# Point defects in crystals that contain scandium and their calculated maximum gap near the Fermi level and distance to the site's neighbours

The table below lists the maximum gap near the Fermi level and distance to the site's neighbours of 10 point defects in crystals that contain scandium, all calculated with PBEsol in GPAW.

```
crystal	crystal structure	defect	max. gap near the Fermi level (eV)	mean distance to neighbours (Å)
Sc2Te2Se	–	12.5% Ge, sheet	0.4	2.5534
Sc2Ti2O7	C2/m	16.7% Mg	3.6	2.1398
ScTaO4	Pc	12.5% N	1.6	2.1955
ScBi2SbTe6	–	Ga-doped, sheet, cell of 20 atoms	0.7	3.0823
KScO2	R-3m	25% Hf	3.6	2.1279
Sc2CdS4	spinel	Zn-doped, cell of 28 atoms	0.7	2.3595
ScTeI	–	25% Sb, sheet	0.5	2.8628
ScInN2	I4_1/amd	25% Cd	1.1	2.3468
YScAl4N6	Cm	Ge-doped, cell of 36 atoms	1.1	2.3938
LuScTi2O7	C2	25% V	2.7	1.8100
```

As a rule, though not always, a crystal with a larger distance to the site's neighbours has a smaller maximum gap near the Fermi level. An exception is found in Ga-doped ScBi2SbTe6 and Sc2Te2Se with 12.5% Ge, where the crystal with the larger distance to the site's neighbours, Ga-doped ScBi2SbTe6 (3.0823 Å against 2.5534 Å), has the larger maximum gap near the Fermi level, 0.7 eV against 0.4 eV. The distance to the site's neighbours ranges from 1.8100 Å for LuScTi2O7 with 25% V to 3.0823 Å for Ga-doped ScBi2SbTe6.